**Calculated volume per atom and density of crystals of space group Im-3m**

For 8 crystals of space group Im-3m, we calculated the volume per atom and density with SevenNet-l3i5, using SevenNet, and the results are collected in the table below. The column for mean atomic mass is derived from each formula and does not depend on the calculations.

\begin{tabular}{lrrr}
\hline
crystal & volume per atom (Å³) & mean atomic mass (u) & density (g/cm³) \\
\hline
Ti3Ru5 & 14.6 & 81.1 & 9.257 \\
Hf4Co7Ge6 & 14.2 & 91.9 & 10.713 \\
Mg4Ag3Au & 18.4 & 77.2 & 6.950 \\
CsK3Br4 & 36.0 & 71.2 & 3.288 \\
Fe5Co3 & 10.8 & 57.0 & 8.765 \\
TeS3 & 20.3 & 55.9 & 4.572 \\
Mg7Pd3 & 20.2 & 48.9 & 4.032 \\
TeSe3 & 24.7 & 91.1 & 6.122 \\
\hline
\end{tabular}

Among these crystals, CsK3Br4 has the largest volume per atom at 36.0 Å³, while Fe5Co3 has the smallest at 10.8 Å³. There is a broad tendency for the volume per atom to be smaller in crystals whose density is higher. Compare TeSe3 with Mg7Pd3. The density is higher for TeSe3 (6.122 g/cm³ against 4.032 g/cm³), but the volume per atom of TeSe3 is larger (24.7 Å³ against 20.2 Å³). Density is the mean atomic mass divided by the volume per atom, so TeSe3 can be denser than Mg7Pd3 while taking up more room per atom. Its atoms average 91.1 u, compared with 48.9 u for Mg7Pd3.